Calculated values of formation energy, mean nearest-neighbour distance and density are reported here for 12 crystals of space group Fmm2. All calculations used PBE as implemented in Quantum ESPRESSO.

```
crystal      formation energy (eV/atom)  mean nearest-neighbour distance (Å)  density (g/cm³)
Y2ZrHf2Ti3                       0.1540                                2.997             6.97
Cs2Sr8Si3S5                     -0.9493                                2.869             3.35
K2Sr8Si3S5                      -0.9977                                2.861             3.10
W3SiGe5                          0.0220                                2.669            11.51
Ta10Si3Ge3                      -0.4649                                2.612            13.36
K3PSe2S2                        -0.9331                                2.521             2.53
Ti3Co2Mo                        -0.2129                                2.516             6.87
Al3SbAs2P2                      -0.2514                                2.436             3.55
Na3PSe2S2                       -0.8260                                2.412             2.81
Cu2PbP2Cl2                      -0.2497                                2.353             4.72
CoPd3B2                         -0.0034                                2.277             9.84
Li3PSe2S2                       -0.8524                                2.268             2.63
```

Crystals with a higher formation energy tend to have a higher density as well. Y2ZrHf2Ti3 and Ta10Si3Ge3 do not follow this tendency. Y2ZrHf2Ti3 has the higher formation energy (0.1540 eV/atom against -0.4649 eV/atom), but its density is lower (6.97 g/cm³ against 13.36 g/cm³). The comparison of K3PSe2S2 with K2Sr8Si3S5 runs against the tendency too: formation energy is -0.9331 eV/atom for K3PSe2S2 and -0.9977 eV/atom for K2Sr8Si3S5, so K3PSe2S2 has the higher formation energy, but density is 2.53 g/cm³ for K3PSe2S2 and 3.10 g/cm³ for K2Sr8Si3S5, which makes it lower for K3PSe2S2. The formation energy ranges from -0.9977 eV/atom for K2Sr8Si3S5 to 0.1540 eV/atom for Y2ZrHf2Ti3. Replacing one element by the next member of its group does not shift the formation energy consistently: Li3PSe2S2 -0.8524 eV/atom, Na3PSe2S2 -0.8260 eV/atom, K3PSe2S2 -0.9331 eV/atom.

PBE usually gives volumes slightly larger than measured, and so densities slightly too low.